All gap between filled and empty levels and maximum atomic spin moment values for the 7 point defects in crystals that contain selenium below were calculated in VASP at the HSE06 level. The crystal structures used here had been relaxed beforehand with PBEsol.

```
crystal     crystal structure                                                            defect  gap between filled and empty levels (eV)  max. spin moment of an atom (μB)
PtSe2                       –                                                   14.3% In, sheet                                      0.43                              0.06
RbLiSe                 P4/nmm                                      Li vacancy, cell of 23 atoms                                      0.00                              0.14
MoSe2                       –                                                   14.3% Nb, sheet                                      0.16                              0.15
PbSe                rock salt                                        In-doped, cell of 32 atoms                                      0.00                              0.26
Mo4Te4SeS3                  –  Mo vacancy (next to 2 S, 1 Se and 3 Te), sheet, cell of 35 atoms                                      0.49                              0.37
MoSeS                       –                        Mo-on-Se antisite, sheet, cell of 36 atoms                                      1.37                              2.01
MnGeP2Se6                   –                               Se vacancy, sheet, cell of 29 atoms                                      1.71                              4.43
```

There is a general tendency for the maximum atomic spin moment to be larger in crystals whose gap between filled and empty levels is larger. This is not without exceptions. PtSe2 with 14.3% In, whose gap between filled and empty levels of 0.43 eV is larger than that of In-doped PbSe (0.00 eV), has a maximum atomic spin moment of 0.06 μB, which is smaller than the 0.26 μB of In-doped PbSe. The maximum atomic spin moment is largest for the Se vacancy in MnGeP2Se6, at 4.43 μB, and smallest for PtSe2 with 14.3% In, at 0.06 μB.